### Crystals that contain arsenic compared by band gap and effective hole mass

Calculated values only: band gap and effective hole mass of 11 crystals that contain arsenic, obtained with VASP 6.6.1 at the LDA level. Relaxation of the structures was done separately, with PBE, before the runs listed here. No calculation lies behind the mean atomic mass. It is fixed by the composition in the formula.

| crystal | band gap (eV) | hole mass (mₑ) | mean atomic mass (u) |
|---|---|---|---|
| Sb2AsPO10 (C2) | 2.10 | 2.3 | 36.39 |
| Al3As2P (C222_1) | 1.38 | 0.3 | 43.63 |
| Al7As6P (Imm2) | 1.34 | 0.4 | 47.81 |
| Al2AsP (R3m) | 1.30 | 0.3 | 39.96 |
| Al3As2P (C222) | 1.23 | 0.3 | 43.63 |
| Al12SbAs9P2 (Pm) | 1.18 | 0.2 | 49.24 |
| Al3Ga2AsP4 (R3m) | 1.12 | 0.2 | 41.92 |
| PbAs2S4 (Pnma) | 0.70 | 0.8 | 69.33 |
| ScGaAs2 (R3m) | 0.59 | 0.3 | 66.13 |
| Ga6AsP5 (Cm) | 0.57 | 0.2 | 54.01 |
| Al2Ga2InAs5 (Cm) | 0.36 | 0.1 | 68.28 |

Sorting by mean atomic mass puts the crystals roughly, but not strictly, in order of falling band gap. Al7As6P and Al3Ga2AsP4 go against this: Al7As6P has the higher mean atomic mass (47.81 u against 41.92 u), yet its band gap is larger, 1.34 eV against 1.12 eV. Here too the tendency breaks down. With 43.63 u, Al3As2P (C222_1) has a higher mean atomic mass than Al2AsP (39.96 u). Its band gap of 1.38 eV is nonetheless larger than the 1.30 eV found for Al2AsP. Mean band gap: 1.28 eV for the 8 crystals that contain phosphorus, 0.55 eV for all others. Between Al2Ga2InAs5 (0.36 eV) and Sb2AsPO10 (2.10 eV) lies the whole spread of band gap in this table.